**The band gap, mean nearest-neighbour distance and ionisation energy of films with (110) faces that contain nitrogen, as calculated**

The following table holds calculated values of the band gap, mean nearest-neighbour distance and ionisation energy for 7 films with (110) faces that contain nitrogen. The calculations were done with PBE in CP2K.

```
crystal,crystal structure,film,band gap (eV),mean nearest-neighbour distance (Å),ionisation energy (eV)
Ge2N2O(110),–,"9 Å, N at the surface",1.7,1.788,6.9
In2PN(110),–,"8 Å, N at the surface",0.2,2.285,4.8
InN(110),–,"11 Å, In at the surface",0.4,2.146,5.3
BN(110),zinc blende,7.7 Å,2.5,1.518,6.7
Ge6P2N4O3(110),–,"9 Å, P at the surface",0.6,1.853,5.6
Sc2Al5N7(110),–,"11 Å, Sc at the surface",1.7,1.910,3.4
Al5B2N7(110),–,"11 Å, B at the surface",1.3,1.746,6.7
```

Where the mean nearest-neighbour distance is larger, the ionisation energy is mostly lower. Against this tendency, Ge2N2O(110) has a larger mean nearest-neighbour distance than BN(110) (1.788 Å against 1.518 Å) and still a higher ionisation energy (6.9 eV against 6.7 eV).